We calculated the density and lattice parameter a of 13 crystals of the CdI2 type with EAM, running the calculations in LAMMPS. The table gathers the results. Unlike the other values, the mean atomic mass is simply worked out from the formula of each crystal.

```
crystal  density (g/cm³)   a (Å)  mean atomic mass (u)
Al2Cu               4.72  2.7304                    39
Pd2Pt              15.38  2.7378                   136
FeMo2               9.54  4.3123                    83
NiPt2              18.32  2.6942                   150
AgW2               15.51  4.6290                   159
Co2Ni               8.83  2.5019                    59
Co2Pd               9.84  2.6258                    75
Co2Pt              13.99  2.6138                   104
Al2Pb               6.36  3.2882                    87
Al2Ni               4.65  2.7339                    38
Cu2Pt              14.33  2.6099                   107
PdPt2              18.49  2.7509                   166
MgAl2               2.34  2.9184                    26
```

For mean atomic mass and lattice parameter a, this table shows no clear relation. Going down a group for one element does not always move the lattice parameter a one way, as Co2Ni 2.5019 Å, Co2Pd 2.6258 Å, Co2Pt 2.6138 Å shows.